Results for crystals of three elements: maximum atomic spin moment and band gap

Using VASP at the PBEsol0 level, we calculated the maximum atomic spin moment and band gap of 9 crystals of three elements. The values are listed below. Structural relaxation was done beforehand, with r2SCAN.

```
crystal,structure,max. spin moment of an atom (μB),band gap (eV)
MnSO4,Cmcm,4.616,5.65
ZrNiO3,R-3,1.721,5.28
TiNiO3,R-3,1.703,4.67
GeNi2O4,spinel,1.700,4.38
CsVI3,P6_3/mmc,2.676,3.99
CsVBr3,P6_3/mmc,2.668,3.96
RbVBr3,P6_3/mmc,2.667,3.87
MnSeO4,Cmcm,4.589,3.44
Na4CuO3,Cc,0.589,3.08
```

The band gap and the maximum atomic spin moment do not appear to be related in any clear way for these crystals. Of the crystals in the table, 3 contain nickel. Their mean band gap is 4.78 eV, whereas that of the rest is 4.00 eV. The largest band gap here is that of MnSO4, 5.65 eV, and the smallest is found for Na4CuO3, 3.08 eV.